Density and volume per atom of crystals that contain boron

Here we look at 7 crystals that contain boron. Their density and volume per atom were calculated with PBEsol in VASP and are given in the table. Unlike the other columns, the mean atomic mass is not calculated here but taken from the formula.

```
crystal           mean atomic mass (u)  density (g/cm³)  volume per atom (Å³)
ScAlB2N4 (P-42m)                  18.7             3.52                   8.8
ScAl2B5As8 (Cm)                   47.0             4.64                  16.8
Ga3B2As5 (R3m)                    60.5             5.31                  18.9
LaLu2YB16 (Pm)                    37.5             6.21                  10.0
ScIn2BN4 (C2/m)                   42.7             6.55                  10.8
Zr2NbMoB8 (Pmmm)                  38.1             6.72                   9.4
Fe3CoB4 (C222_1)                  33.7             7.22                   7.8
```

Of the crystals in the table, Ga3B2As5 has the largest volume per atom, at 18.9 Å³, and Fe3CoB4 has the smallest volume per atom, at 7.8 Å³. As a rule of thumb for this table, the mean atomic mass is higher in crystals whose volume per atom is larger. The tendency does not hold everywhere. Compare ScAlB2N4 and Fe3CoB4: the volume per atom is 8.8 Å³ for ScAlB2N4 and 7.8 Å³ for Fe3CoB4, while the mean atomic mass is 18.7 u for ScAlB2N4 and 33.7 u for Fe3CoB4, so the mean atomic mass of ScAlB2N4 is lower.